# Computed band gaps for crystals that contain cadmium

We calculated the band gaps of 13 crystals that contain cadmium with r2SCAN, using VASP, and collected the results in the table. The mean atomic mass column needs no calculation of the crystal. The formula fixes it.

```
crystal     structure  mean atomic mass (u)  band gap (eV)
BeCd3S4         P-43m                  59.3            2.2
CdS                P1                  72.2            1.6
CdS              Imm2                  72.2            1.5
Cd3HgS4         I-42m                  83.3            1.1
CdS             I-4m2                  72.2            0.9
CdS         rock salt                  72.2            0.7
CdHgS2          P-4m2                  94.3            0.6
Zn4CdAs3       P4/mmm                  74.8            0.0
CdTe           I4/mcm                 120.0            0.0
InCd2     cubic Laves                 113.2            0.0
CdTe        CsCl type                 120.0            0.0
CdTe        rock salt                 120.0            0.0
GaCd2          I4/mmm                  98.2            0.0
```

- Crystals with a larger band gap mostly have a lower mean atomic mass.
- An exception is Cd3HgS4: its band gap is larger than that of CdS (rock salt) (1.1 eV against 0.7 eV), yet its mean atomic mass is higher (83.3 u against 72.2 u).
- Averaged over the 7 crystals that contain sulfur, the band gap is 1.2 eV. The remaining crystals average 0.0 eV.